Below you will find 11 crystals of space group P3m1. Their density, Fermi velocity and mean nearest-neighbour distance were computed with rev-vdW-DF2 in CP2K. We list the mean atomic mass for reference. It is obtained from the formula alone.

| crystal | density (g/cm³) | mean Fermi velocity (×10⁵ m/s) | mean atomic mass (u) | mean nearest-neighbour distance (Å) |
|---|---|---|---|---|
| TiMoCN | 6.8 | 2.53 | 42 | 2.153 |
| HfTaCN | 14.2 | 5.23 | 96 | 2.220 |
| NbBrN | 5.8 | 2.03 | 62 | 2.293 |
| TaPF | 7.7 | 3.72 | 77 | 2.328 |
| TaAsF | 9.2 | 7.07 | 92 | 2.421 |
| HfTeS | 7.1 | 3.47 | 113 | 2.666 |
| TaSbCl | 8.3 | 5.43 | 113 | 2.688 |
| CuAgSnBi | 8.8 | 8.20 | 125 | 2.760 |
| TaSbBr | 8.8 | 4.80 | 128 | 2.776 |
| NbBiBr | 8.2 | 3.61 | 127 | 2.813 |
| AuBiTe2 | 7.3 | 4.22 | 165 | 2.869 |

The Fermi velocity ranges from 2.03 ×10⁵ m/s for NbBrN up to 8.20 ×10⁵ m/s for CuAgSnBi. If you compare pairs of crystals, the one with the higher Fermi velocity mostly also has the higher density. The tendency does not hold for CuAgSnBi and HfTaCN. The Fermi velocity of CuAgSnBi is 8.20 ×10⁵ m/s and that of HfTaCN is 5.23 ×10⁵ m/s, but the density of CuAgSnBi (8.8 g/cm³) is lower than that of HfTaCN (14.2 g/cm³).